The following table covers 13 crystals that contain carbon. The density, formation energy, volume per atom and basal-plane Drude plasma energy given there were calculated in the unnamed plane-wave code with PBEsol.

<table>
<tr><th>crystal</th><th>density (g/cm³)</th><th>formation energy (eV/atom)</th><th>volume per atom (Å³)</th><th>basal-plane Drude plasma energy (eV)</th></tr>
<tr><td>TiNb2CN2 (P-6m2)</td><td>7.2</td><td>-1.048</td><td>10.50</td><td>4.438</td></tr>
<tr><td>ZrTa2C3 (I4/mmm)</td><td>11.8</td><td>-0.771</td><td>11.46</td><td>6.595</td></tr>
<tr><td>TaNbC2 (R-3m)</td><td>11.3</td><td>-0.664</td><td>10.98</td><td>7.418</td></tr>
<tr><td>TiVC (R3m)</td><td>5.2</td><td>-0.581</td><td>11.71</td><td>4.155</td></tr>
<tr><td>V2AlC (R3m)</td><td>5.0</td><td>-0.571</td><td>11.69</td><td>4.719</td></tr>
<tr><td>Nb2GaC (R-3m)</td><td>7.8</td><td>-0.537</td><td>14.31</td><td>4.894</td></tr>
<tr><td>V2AlC (R-3m)</td><td>4.9</td><td>-0.491</td><td>11.92</td><td>3.800</td></tr>
<tr><td>HfMoC (R3m)</td><td>11.4</td><td>-0.425</td><td>13.89</td><td>3.785</td></tr>
<tr><td>TiAlC2 (R-3m)</td><td>4.2</td><td>-0.133</td><td>9.79</td><td>6.202</td></tr>
<tr><td>NbAlC2 (R-3m)</td><td>5.8</td><td>-0.087</td><td>10.34</td><td>5.022</td></tr>
<tr><td>TaSiC2 (R-3m)</td><td>10.0</td><td>0.057</td><td>9.68</td><td>5.544</td></tr>
<tr><td>TaWC2 (P3m1)</td><td>12.3</td><td>0.306</td><td>13.15</td><td>3.418</td></tr>
<tr><td>TaGeC2 (R3m)</td><td>8.8</td><td>0.361</td><td>13.07</td><td>3.899</td></tr>
</table>

Crystals with a larger volume per atom tend, on the whole, to have a lower basal-plane Drude plasma energy. An exception can be seen in Nb2GaC, whose volume per atom (14.31 Å³) is larger than that of V2AlC (R-3m) (11.92 Å³), while its basal-plane Drude plasma energy (4.894 eV) is higher than that of V2AlC (R-3m) (3.800 eV).

Another exception is ZrTa2C3, whose volume per atom of 11.46 Å³ is larger than that of NbAlC2 (10.34 Å³), while its basal-plane Drude plasma energy (6.595 eV) is nonetheless higher than the value for NbAlC2 (5.022 eV). In the table, TaNbC2 has the highest basal-plane Drude plasma energy and TaWC2 the lowest basal-plane Drude plasma energy, with values of 7.418 eV and 3.418 eV respectively.